### Crystals of space group Cm and their calculated formation energy and band gap

For 8 crystals of space group Cm, we calculated the formation energy and band gap with LDA, using Quantum ESPRESSO, and collect the results in the following table. The mean atomic mass is given for reference. It depends only on the formula and was not computed.

| crystal | formation energy (eV/atom) | band gap (eV) | mean atomic mass (u) |
|---|---|---|---|
| Sr2ZrHfS5O | −2.21 | 0.49 | 62 |
| ZrSiN2O | −2.04 | 2.72 | 33 |
| Ga3AlAs4 | −0.34 | 0.63 | 67 |
| Ba2Mg4SbAs3 | −0.93 | 0.77 | 72 |
| Pt5Mo | −0.16 | 0.00 | 179 |
| Sc2Cd3SiO8 | −2.38 | 1.15 | 42 |
| InAuSn | −0.22 | 0.00 | 144 |
| AlIn3N4 | −0.53 | 0.47 | 53 |

In most cases, a higher formation energy goes together with a higher mean atomic mass. The trend does not hold for ZrSiN2O and Sr2ZrHfS5O. Although ZrSiN2O has the higher formation energy of the two (−2.04 eV/atom against −2.21 eV/atom), its mean atomic mass is lower than that of Sr2ZrHfS5O (33 u against 62 u).

At the two ends of the range in formation energy are Pt5Mo, with −0.16 eV/atom, and Sc2Cd3SiO8, with −2.38 eV/atom. If the table is split into the 3 crystals that contain oxygen and the others, the mean formation energy is −2.21 eV/atom for the first group and −0.44 eV/atom for the second.